Tin-doped crystals that contain oxygen: change in volume per atom and maximum gap near the Fermi level

The change in volume per atom and maximum gap near the Fermi level given here for 8 tin-doped crystals that contain oxygen were obtained by calculation, using PBEsol as implemented in VASP.

```
crystal	crystal structure	defect	change in volume (%)	max. gap near the Fermi level (eV)
BPO4	I-4	Sn-doped, cell of 30 atoms	5.6	4.39
BaAl2Si2O8	P-3	Sn-doped, cell of 39 atoms	2.9	3.98
ScBiO3	R3c	Sn-doped, cell of 30 atoms	0.6	2.87
HfTi3O8	P2	Sn-doped, cell of 24 atoms	1.8	2.77
Al2SiO5	Pnma	Sn-doped, cell of 32 atoms	2.1	2.13
ScIn3O6	R3	Sn-doped, cell of 40 atoms	1.2	1.69
InGaZnO4	R3m	Sn-doped, cell of 28 atoms	3.7	0.78
AlGaCu2O4	C2/m	Sn-doped, +2.4% biaxial strain in the (10-10) plane, cell of 32 atoms	3.3	0.72
```

The largest maximum gap near the Fermi level in the table belongs to Sn-doped BPO4, at 4.39 eV. The smallest belongs to Sn-doped AlGaCu2O4, at 0.72 eV. The maximum gap near the Fermi level does not follow the change in volume per atom in any clear way here.